For 10 crystals that contain scandium, the formation energy, band gap and effective hole mass given here come from PBEsol calculations run in GPAW. Mean atomic masses are taken from the formulas, not from the calculations.

```
crystal,formation energy (eV/atom),band gap (eV),hole mass (mₑ),mean atomic mass (u)
Sc2TiN2O2 (P-6m2),-2.2441,0.4,0.42,28
RbScH4 (I-4m2),-0.1491,0.5,0.74,22
Sc2Sb2Te3S3 (Cm),-0.7959,1.0,0.26,81
Li4Sc2BiSbS8 (P-1),-1.2832,1.1,0.48,44
ScIn2BiO6 (P-3m1),-1.9117,1.1,1.60,58
Sc2Al3InN6 (Cm),-1.2128,1.7,0.89,31
ScNbO4 (P-4m2),-3.0569,1.8,1.26,34
NaSc2AgO4 (C2/m),-2.5538,2.3,1.83,36
YScO3 (P3m1),-3.5615,3.6,0.87,36
Sc2AsPO8 (I-4m2),-2.6166,4.1,3.01,27
```

A larger effective hole mass generally goes with a larger band gap across these crystals. The tendency does not hold for ScIn2BiO6 and YScO3. With a larger effective hole mass (1.60 mₑ against 0.87 mₑ), ScIn2BiO6 still has a smaller band gap (1.1 eV against 3.6 eV). Averaged over the 6 crystals that contain oxygen, the band gap is 2.2 eV, compared with 1.1 eV for the rest. The band gaps span 0.4 eV (Sc2TiN2O2) to 4.1 eV (Sc2AsPO8). Band gaps calculated with PBEsol are usually smaller than measured ones.